**Calculated volume per atom, net spin moment per atom and band gap on the k-point mesh of crystals that contain oxygen**

The table lists the calculated volume per atom, net spin moment per atom and band gap on the k-point mesh of 6 crystals that contain oxygen, obtained with PBE+U in VASP 6.6.1. A gap below 0.1 eV counts as zero. Unlike the other columns, the mean atomic mass follows directly from the formula.

| crystal | structure | volume per atom (Å³) | mean atomic mass (u) | net moment per atom (μB) | gap on the k-point mesh (eV) |
|---|---|---|---|---|---|
| Li4CoRuO6 | C2 | 8.72 | 24 | 0.000 | 0.92 |
| BaMn6CoO12 | R-3 | 10.76 | 36 | 1.250 | 0.00 |
| Na2MgMn3O8 | R-3m | 11.40 | 26 | 0.643 | 1.21 |
| Sr4TiCr2O10 | Imm2 | 12.63 | 39 | 0.235 | 0.73 |
| Ti2Co2O7 | Fdd2 | 13.10 | 30 | 0.000 | 1.23 |
| RbBaNiO3 | Cmce | 18.37 | 55 | 0.000 | 1.92 |

The crystals with a larger net spin moment per atom mostly have a smaller band gap on the k-point mesh. One exception is Na2MgMn3O8, whose net spin moment per atom (0.643 μB) is larger than that of Li4CoRuO6 (0.000 μB) while its band gap on the k-point mesh (1.21 eV) is larger than that of Li4CoRuO6 (0.92 eV).